Crystals of space group Cmcm compared by mean nearest-neighbour distances

For 10 crystals of space group Cmcm, the table gives mean nearest-neighbour distances. The values come from rev-vdW-DF2 calculations that I run in VASP. The mean atomic mass is taken from the formula, not from the calculations.

| crystal | mean nearest-neighbour distance (Å) | mean atomic mass (u) |
|---|---|---|
| HgSe | 2.82 | 140 |
| FeBi | 2.74 | 132 |
| TlCl | 3.00 | 120 |
| SnS | 2.60 | 75 |
| CdS | 2.68 | 72 |
| CuBiCl2O | 2.35 | 72 |
| CuO2 | 1.96 | 32 |
| B2SbN3 | 1.55 | 31 |
| NaCl | 2.76 | 29 |
| AlB2N3 | 1.49 | 15 |

Crystals with a larger mean nearest-neighbour distance mostly have a higher mean atomic mass as well, though not without exception. Compare NaCl with CuBiCl2O. The mean nearest-neighbour distance is 2.76 Å for NaCl and 2.35 Å for CuBiCl2O. The mean atomic mass is 29 u and 72 u. So NaCl has the larger mean nearest-neighbour distance and yet the lower mean atomic mass.